## Crystals of space group Fddd compared by effective electron mass, density and volume per atom

The table below lists the effective electron mass, density and volume per atom of 6 crystals of space group Fddd, calculated with PBE+D3(BJ) in VASP.

| crystal | electron mass (mₑ) | density (g/cm³) | volume per atom (Å³) |
|---|---|---|---|
| Ag2SO4 | 0.46 | 5.35 | 13.8 |
| Au2SO4 | 0.80 | 7.07 | 16.4 |
| LiAuO | 0.11 | 9.66 | 12.6 |
| Na2SO4 | 0.53 | 2.69 | 12.5 |
| CuTeBr | 0.39 | 5.72 | 26.2 |
| Hg2GeO4 | 0.45 | 8.49 | 15.0 |

At the top of the volume per atom range sits CuTeBr with 26.2 Å³. At the bottom is Na2SO4 with 12.5 Å³. Sorting by volume per atom does not bring the densities into any recognisable pattern.

Dividing the mean atomic mass (in u) by the volume per atom (in Å³) and multiplying by 1.6605 yields the density in g/cm³. With a volume per atom of 12.6 Å³ for LiAuO and 12.5 Å³ for Na2SO4, the two are close in volume per atom. Their densities, 9.66 g/cm³ and 2.69 g/cm³, are not.